This table covers 16 point defects in crystals that contain bismuth. For each of them it gives the distance to the site's neighbours and change in volume per atom. The values come from PBE+D3(BJ) calculations run in VASP.

| crystal | crystal structure | defect | mean distance to neighbours (Å) | change in volume (%) |
|---|---|---|---|---|
| Bi5SbTe5Se4 | P3m1 | 8.33% I | 3.199 | 1.9 |
| Bi2Sb2Te5Se | P-1 | Pb-doped, cell of 30 atoms | 3.139 | −0.7 |
| Bi5Sb3 | R3m | Pb-doped, cell of 32 atoms | 3.108 | −0.2 |
| Bi3SbTe4Se2 | R3m | Sn-doped, cell of 30 atoms | 3.087 | −0.7 |
| BiSe | P-3m1 | Te-doped, cell of 36 atoms | 3.057 | 0.9 |
| BiSbTe2 | P3m1 | Pb-doped, cell of 36 atoms | 3.027 | 0.5 |
| Bi4Te3 | R-3m | 8.33% P | 3.016 | −2.5 |
| Bi3Se4 | R-3m | 6.25% S | 3.005 | −0.5 |
| BiSbTeSe2 | R3m | 14.3% As | 3.001 | −1.5 |
| Bi2Sb4Te9 | P-3m1 | 3.7% As | 2.970 | −1.0 |
| Bi3SbTe6 | Cm | Zr-doped, cell of 30 atoms | 2.938 | −1.0 |
| BiAsTe2Se | R3m | 14.3% P | 2.816 | −1.2 |
| BiSeI | Pnma | 25% As | 2.811 | −0.1 |
| BiSb5Te6 | P3m1 | 20% Ge | 2.743 | −2.3 |
| VBiS4 | P-6m2 | Pb-doped, cell of 24 atoms | 2.692 | −4.2 |
| TaBiS4 | P-6m2 | Sn-doped, cell of 24 atoms | 2.580 | −1.8 |

The distance to the site's neighbours and the change in volume per atom tend to rise together. This holds for most, though not necessarily all, entries. Bi4Te3 with 8.33% P and BiSeI with 25% As go against this tendency. Bi4Te3 with 8.33% P has the larger distance to the site's neighbours, 3.016 Å against 2.811 Å. Yet its change in volume per atom is smaller, −2.5 % against −0.1 %.

The distance to the site's neighbours is almost equal for Pb-doped BiSbTe2 and Bi4Te3 with 8.33% P, at 3.027 Å and 3.016 Å. The change in volume per atom is not. It is 0.5 % for Pb-doped BiSbTe2 and −2.5 % for Bi4Te3 with 8.33% P. Taken together, the 8 crystals that contain selenium average −0.2 % in change in volume per atom. The remaining crystals average −1.6 %. Sorted by change in volume per atom, the table starts with Pb-doped VBiS4 at −4.2 %. It ends with Bi5SbTe5Se4 with 8.33% I at 1.9 %.